We calculated the maximum zone-centre phonon frequency without LO shift and mean nearest-neighbour distance of 10 crystals of two elements with r2SCAN in VASP. The table reports the results.

```
crystal              max. phonon at Γ, no LO shift (cm⁻¹)  mean nearest-neighbour distance (Å)
K3Bi (P6_3/mmc)                                     128.2                                3.607
PrHg2 (P6/mmm)                                      133.2                                3.059
PbSe (zinc blende)                                  121.5                                2.965
BaGa2 (P6/mmm)                                      191.1                                2.904
SrRh2 (cubic Laves)                                 214.0                                2.879
AuMo (CsCl type)                                    110.1                                2.785
AlMo (Cmmm)                                         368.0                                2.693
MnCo (CsCl type)                                    275.0                                2.462
V3Ge (Pm-3n)                                        281.5                                2.440
NbH (I4/mmm)                                       1699.0                                1.955
```

At 3.607 Å, the mean nearest-neighbour distance of K3Bi is the largest in the table. At the other end stands NbH, with 1.955 Å. The mean nearest-neighbour distance mostly falls as the maximum zone-centre phonon frequency without LO shift rises. The tendency does not hold for PrHg2 and AuMo. Although the maximum zone-centre phonon frequency without LO shift is higher for PrHg2, at 133.2 cm⁻¹ compared with 110.1 cm⁻¹, its mean nearest-neighbour distance of 3.059 Å is larger than the 2.785 Å of AuMo.